## Shear modulus and mean nearest-neighbour distance of crystals that contain arsenic

This table holds the shear modulus and mean nearest-neighbour distance that I calculated for 18 crystals that contain arsenic. The calculations were done with PET-OMat-S in UPET. The mean atomic mass is not a result of the calculations. It follows directly from the formula.

```
crystal,mean atomic mass (u),shear modulus (GPa),mean nearest-neighbour distance (Å)
K2LiAs (Cmcm),40.0,8,2.97
Sn3As4 (P6_3/m),93.7,9,2.68
Sr3As2 (Immm),82.5,10,3.12
K4As3 (Cmcm),54.5,10,3.03
Li2Ag2Sn2Sb3As (Fmm2),90.7,13,2.72
CsRbFe4As4 (Cmmm),74.1,20,2.60
GaIn2SbAsP (Pc),87.8,22,2.57
Ga3AlAs4 (Pm-3m),67.0,27,2.68
GaIn5As6 (Cm),91.1,27,2.60
AlGa5Sb3As3 (R3),80.5,30,2.55
Ga3InAs4 (P3m1),78.0,32,2.52
Al3Ga4InAs8 (Pm),67.1,36,2.49
GaAlAs2 (P-4m2),61.6,39,2.48
Ga5As4P (I-4),67.9,40,2.44
Al5AsP4 (R3m),33.4,45,2.39
Al3Ga2AsP4 (R3m),41.9,47,2.39
Ga2AsN (P-4m2),57.1,56,2.16
AlB3As2P2 (Fmm2),33.9,88,2.08
```

The highest shear modulus in the table belongs to AlB3As2P2 (88 GPa), the lowest to K2LiAs (8 GPa). On the whole, a larger mean nearest-neighbour distance goes with a lower shear modulus in this table.

An exception is Sr3As2: its mean nearest-neighbour distance (3.12 Å) is larger than that of K2LiAs (2.97 Å), yet its shear modulus (10 GPa) is higher than that of K2LiAs (8 GPa). Another exception concerns Ga3AlAs4 and CsRbFe4As4: Ga3AlAs4 has the larger mean nearest-neighbour distance (2.68 Å against 2.60 Å), yet its shear modulus is higher than that of CsRbFe4As4 (27 GPa against 20 GPa). For the 5 crystals that contain phosphorus, the shear modulus averages 48 GPa. For all other crystals in the table it averages 24 GPa.